For 14 crystals that contain indium, the table gives the shear modulus and formation energy calculated with PBEsol in VASP.

```
crystal               shear modulus (GPa)  formation energy (eV/atom)
GaIn2N3 (I4/mmm)                   109.09                        0.10
In2BiSb (P-4m2)                     16.19                        0.00
InNiAg (P3m1)                       24.80                       -0.01
InP (wurtzite)                      31.91                       -0.20
Al2In2SbAs3 (Amm2)                  29.42                       -0.22
InBiTe2 (R-3m)                      22.80                       -0.24
AlGaIn4P6 (P3m1)                    35.48                       -0.26
In2SeS (Pmn2_1)                     19.85                       -0.50
CuInS2 (I-42d)                      26.57                       -0.51
Zn2InCuS4 (I-42m)                   30.48                       -0.66
Sc2InBiN4 (P4/mmm)                  99.37                       -0.67
AlInS3 (P6_3/mmc)                   32.45                       -0.76
LiInS2 (I4_1/amd)                   36.33                       -0.89
Na2InH4ClO4 (P4/nmm)                12.69                       -1.39
```

Shear modulus ranges from 12.69 GPa for Na2InH4ClO4 to 109.09 GPa for GaIn2N3. There is no clear link between shear modulus and formation energy among these crystals.